Table of crystals of space group P-6m2 with computed shear modulus and elastic constant C11

The table below lists shear modulus and elastic constant C11 for 6 crystals of space group P-6m2, all calculated with PBE+D3(BJ) in CP2K 2026.2.

```
crystal	shear modulus (GPa)	C11 (GPa)
Al2SeS	21.12	105
BaAlGe	36.20	105
Rb4PBr	5.78	25
GaInSeS	18.47	83
BaAlSi	41.22	124
In2SeS	15.33	68
```

The elastic constant C11 runs from 25 GPa for Rb4PBr up to 124 GPa for BaAlSi. There is a clear tendency in the table for a higher shear modulus to come with a higher elastic constant C11. Averaged over the 3 crystals that contain aluminium, the elastic constant C11 is 111 GPa, compared with 59 GPa for the rest.